### Outward shift of the neighbours and defect formation energy of point defects in crystals that contain silicon

Calculated outward shift of the neighbours and defect formation energy for 9 point defects in crystals that contain silicon. Method: PET-OMAD-S. Code: UPET 0.3.1.

| crystal | crystal structure | defect | mean outward shift of neighbours (Å) | defect formation energy (eV) |
|---|---|---|---|---|
| WMoSi4 | C2/m | Mo vacancy, cell of 35 atoms | -0.042 | 3.90 |
| SiGe2 | F222 | Ge vacancy (next to 4 Si), −1% biaxial strain in the (110) plane, cell of 29 atoms | -0.480 | 2.94 |
| NbSi2 | I4/mmm | Si-on-Nb antisite, cell of 27 atoms | 0.061 | 1.71 |
| Pd2Si | P-62m | Pd vacancy (4-fold site), cell of 26 atoms | -0.086 | 1.67 |
| TiNbSi4 | Amm2 | Nb-on-Si antisite (site 4 of 4), cell of 30 atoms | 0.078 | 1.60 |
| Si4GeC5 | P3m1 | Ge-on-Si antisite (site 4 of 4), cell of 40 atoms | 0.056 | 1.34 |
| Na2Al2SiGe | P4mm | Na vacancy (next to 4 Al, 1 Ge, 4 Na and 4 Si), cell of 23 atoms | -0.050 | 0.95 |
| SiGe2Pb3 | P3m1 | Pb vacancy (next to 4 Ge), cell of 23 atoms | -0.876 | 0.73 |
| TiSiGe | P2/c | Ti-on-Si antisite, cell of 24 atoms | 0.033 | 0.59 |

In this table, defect formation energy does not track outward shift of the neighbours in any visible way.

All defects here are neutral. Energies refer to exchange of atoms with the pure elements.